**Point defects in crystals that contain selenium and their maximum shift of a host atom and outward shift of the neighbours**

The following table contains calculated values: the maximum shift of a host atom and outward shift of the neighbours of 9 point defects in crystals that contain selenium, obtained with PBE+D3(BJ) in the unnamed plane-wave code.

<table>
<tr><th>crystal</th><th>crystal structure</th><th>defect</th><th>max. shift of a host atom (Å)</th><th>mean outward shift of neighbours (Å)</th></tr>
<tr><td>GaSe</td><td>R3m</td><td>Ga vacancy (site 1 of 2), +2% biaxial strain in the (0001) plane, cell of 27 atoms</td><td>1.492</td><td>0.291</td></tr>
<tr><td>WMo3Se6S2</td><td>Cm</td><td>Se vacancy (site 5 of 6), cell of 23 atoms</td><td>0.056</td><td>-0.045</td></tr>
<tr><td>TiSnSeS3</td><td>P3m1</td><td>S vacancy (site 1 of 3), +1.6% biaxial strain in the (0001) plane, cell of 23 atoms</td><td>0.740</td><td>-0.016</td></tr>
<tr><td>HfSeS</td><td>P3m1</td><td>Se-on-S antisite, +1.5% biaxial strain in the (0001) plane, cell of 27 atoms</td><td>0.026</td><td>0.026</td></tr>
<tr><td>ZrHfSn4Se4S8</td><td>Cm</td><td>Se vacancy (site 2 of 4), cell of 35 atoms</td><td>0.115</td><td>0.069</td></tr>
<tr><td>ZrHf3Se3S5</td><td>Cm</td><td>Se vacancy (site 2 of 3), cell of 23 atoms</td><td>0.071</td><td>0.032</td></tr>
<tr><td>W2Se3S</td><td>P3m1</td><td>W vacancy (next to 6 Se), cell of 23 atoms</td><td>0.063</td><td>-0.057</td></tr>
<tr><td>Hf4TiSe8S2</td><td>P3m1</td><td>Ti-on-Hf antisite (site 1 of 4), cell of 45 atoms</td><td>0.082</td><td>-0.076</td></tr>
<tr><td>GaIn3Se3S</td><td>P3m1</td><td>Ga-on-S antisite, cell of 32 atoms</td><td>0.139</td><td>-0.137</td></tr>
</table>

The Ga vacancy in GaSe shows the largest maximum shift of a host atom in the table (1.492 Å), while the smallest belongs to the Se-on-S antisite in HfSeS (0.026 Å). For this set, the maximum shift of a host atom and the outward shift of the neighbours appear to be unrelated. Of the crystals in the table, 4 contain hafnium. Their mean maximum shift of a host atom is 0.073 Å, and that of the others 0.498 Å.